We report effective electron mass and Young's modulus of 10 crystals that contain gallium, all computed with PBEsol using VASP 6.6.1. Whether every one of these crystals can be made is not shown by these calculations. Some exist only on paper.

\begin{tabular}{lrrr}
\hline
crystal & structure & electron mass (mₑ) & Young's modulus (GPa) \\
\hline
Ga2O3 & R-3c & 0.225 & 249 \\
TaGaO4 & I4\_1/amd & 1.465 & 228 \\
AlGaIn2O6 & P-6m2 & 0.230 & 218 \\
Sc5GaN6 & P-6m2 & 0.508 & 184 \\
Al2GaP2N & I-4m2 & 0.115 & 149 \\
YGaIn2O6 & P-6m2 & 0.213 & 131 \\
Al4GaAs2P3 & R3m & 0.332 & 112 \\
Al2Ga2InAs5 & Imm2 & 0.050 & 94 \\
AlGa2Ag3S6 & P31m & 0.324 & 79 \\
AlGaTeS2 & P4\_3 & 0.445 & 48 \\
\hline
\end{tabular}

Extremes of effective electron mass: TaGaO4 at 1.465 mₑ and Al2Ga2InAs5 at 0.050 mₑ. Sorting by effective electron mass reveals no consistent pattern in the Young's modulus. The mean effective electron mass is 0.249 mₑ for the 6 crystals that contain aluminium and 0.603 mₑ for all others.